## Crystals of space group F-43m that contain tin and their volume per atom and density

We calculated the volume per atom and density of 6 crystals of space group F-43m that contain tin with r2SCAN. The runs were done in VASP. The table shows the results.

```
crystal	volume per atom (Å³)	density (g/cm³)
Ag2AuSn	19.10	11.55
CuAgAuSn	17.59	11.50
NiAu2Sn	16.82	14.10
NiAg2Sn	16.54	9.86
Cu2AuSn	15.99	11.49
NiCu2Sn	13.48	9.38
```

The volume per atom is largest for Ag2AuSn (19.10 Å³) and smallest for NiCu2Sn (13.48 Å³). Crystals with a higher density mostly have a larger volume per atom.

The tendency does not hold for NiAu2Sn and Ag2AuSn. The density of NiAu2Sn is higher (14.10 g/cm³, against 11.55 g/cm³ for Ag2AuSn). Its volume per atom is smaller (16.82 Å³, against 19.10 Å³). Density is the mean atomic mass divided by the volume per atom. With mass in u and volume in Å³, multiply by 1.6605 to get g/cm³. Consider NiCu2Sn 13.48 Å³, NiAg2Sn 16.54 Å³, NiAu2Sn 16.82 Å³. One element goes down a group from each crystal to the next. The volume per atom rises every time.